## Summary of band gap, formation energy and effective electron mass across crystals of space group Pmmn

The table lists band gap, formation energy and effective electron mass for 6 crystals of space group Pmmn, calculated with PBE in GPAW.

| crystal | band gap (eV) | formation energy (eV/atom) | electron mass (mₑ) |
|---|---|---|---|
| TiSi2SnO8 | 1.806 | -2.3253 | 1.6 |
| CaCdF4 | 4.169 | -3.0332 | 0.6 |
| ZrHfS4 | 0.830 | -1.3359 | 0.5 |
| ZrHfSe4 | 0.288 | -1.0556 | 0.5 |
| BaSrCl4 | 5.328 | -2.5787 | 0.4 |
| ScInN2 | 1.693 | -0.7568 | 0.3 |

Crystals with a higher formation energy mostly have a smaller band gap. The comparison between BaSrCl4 and CaCdF4 breaks the pattern. The formation energy is -2.5787 eV/atom for BaSrCl4 and -3.0332 eV/atom for CaCdF4, but the band gap of BaSrCl4, 5.328 eV, is larger than the 4.169 eV found for CaCdF4.